Calculated density and band gap of crystals that contain oxygen

Here we compare 13 crystals that contain oxygen in terms of their density and band gap. The values were computed with PBEsol+U, using SIESTA.

```
crystal	structure	density (g/cm³)	band gap (eV)
NaCuO	I4/mmm	3.8	1.58
NaInO2	R-3m	5.6	1.94
Li2HfMoO6	R-3	6.0	2.01
MgHfO3	P4mm	6.2	1.93
TiO2	P6_222	2.2	3.60
CaHfTiPbO6	I-4	7.5	2.92
V2O5	C2/c	4.3	1.37
Ba2HfTiO6	P4/mmm	7.3	2.21
SiO2	rutile	4.2	5.14
AuReO4	I4_1/a	9.3	0.80
TiO2	P3_221	2.2	3.64
CaTi2SnO6	P4/mmm	4.9	1.89
HfO2	rutile	9.4	3.81
```

In this set, no crystal exceeds SiO2 in band gap (5.14 eV), and none falls below AuReO4 (0.80 eV). In this table, the band gap and the density show no clear relation to each other.